## Net spin moment per atom outside the frozen 4f shells and formation energy for a set of crystals of space group P6_3/mmc

Listed are 8 crystals of space group P6_3/mmc together with their net spin moment per atom outside the frozen 4f shells and formation energy. The numbers come from calculations with PBE, run in VASP.

| crystal | net moment per atom, without frozen 4f (μB) | formation energy (eV/atom) |
|---|---|---|
| Sm4Cr5Fe3 | 0.563 | 0.289 |
| HoMn9In2 | 0.442 | 0.142 |
| TmMnAl9 | 0.000 | −0.137 |
| Sm3Co7C2 | 0.015 | −0.149 |
| Er2Co3Tc | 0.079 | −0.204 |
| Tb2CrSi3 | 0.000 | −0.519 |
| DyNiP | 0.000 | −1.235 |
| Dy2NiAs2 | 0.000 | −1.243 |

The formation energy mostly follows the net spin moment per atom outside the frozen 4f shells. Crystals whose net spin moment per atom outside the frozen 4f shells is larger generally show a higher formation energy. Er2Co3Tc runs against this trend. Its net spin moment per atom outside the frozen 4f shells is larger than that of TmMnAl9 (0.079 μB against 0.000 μB), yet its formation energy is lower (−0.204 eV/atom against −0.137 eV/atom).